Listed below are the work function and density of states near the Fermi level of 8 films with (001) faces. All values were calculated at the PBE level, with VASP 6.6.1 used throughout. All structures had been relaxed previously, using LDA.

\begin{tabular}{lrrrr}
\hline
crystal & crystal structure & film & work function (eV) & DOS within 0.2 eV of the Fermi level (states/eV per atom) \\
\hline
TiB(001) & Pnma & 4.5 Å & 3.9 & 0.98 \\
Ta3Nb2(001) & C2/m & 10.3 Å & 3.7 & 1.22 \\
Ni3Sn2Sb2(001) & C2/m & 15.1 Å & 4.1 & 0.44 \\
TiSi2(001) & Cmcm & 8.8 Å & 4.5 & 0.34 \\
TiSi(001) & Pnma & 9.9 Å & 4.1 & 0.82 \\
TiNi(001) & Cmcm & 13.8 Å & 3.9 & 0.80 \\
Ta2VC3(001) & Immm & 13.7 Å & 4.0 & 0.58 \\
Ti3Se2O4(001) & – & 9 Å, Se at the surface & 5.3 & 0.46 \\
\hline
\end{tabular}

Where the density of states near the Fermi level is higher, the work function is mostly smaller. Not every pair fits. For TiSi(001) the density of states near the Fermi level is 0.82 states/eV per atom and the work function is 4.1 eV. For Ta2VC3(001) they are 0.58 states/eV per atom and 4.0 eV. The work function of TiSi(001) is larger, although its density of states near the Fermi level is higher. The density of states near the Fermi level ranges from 0.34 states/eV per atom for TiSi2(001) to 1.22 states/eV per atom for Ta3Nb2(001).